Calculated values of densities of states near the Fermi level for 7 crystals that contain aluminium are collected in the table. The calculations used rev-vdW-DF2 in Quantum ESPRESSO. All structures come from an earlier relaxation with PBE, a different method. Mean atomic masses are taken from the formula and are not results of the calculations.

```
crystal    structure  mean atomic mass (u)  DOS within 0.2 eV of the Fermi level (states/eV per atom)
Al3RhRu2       P-3m1                 64.33                                                       0.51
Al2SbP          R-3m                 51.67                                                       0.38
Ti2Al3Ru3      P-4m2                 59.99                                                       0.50
Al3IrW          I4mm                 91.40                                                       0.71
Al3RuW          I4mm                 73.17                                                       0.76
Zn2Al3Ni5     P4/mmm                 50.52                                                       0.50
Al3CoRu2       P-3m1                 57.00                                                       0.67
```

At the top of the range, Al3RuW reaches a density of states near the Fermi level of 0.76 states/eV per atom. At the bottom stands Al2SbP with 0.38 states/eV per atom. A tendency is clear: where the density of states near the Fermi level is higher, the mean atomic mass is mostly higher too. Al3RuW runs against this: its density of states near the Fermi level is higher than that of Al3IrW (0.76 states/eV per atom against 0.71 states/eV per atom), yet its mean atomic mass, 73.17 u, is lower than the 91.40 u of Al3IrW.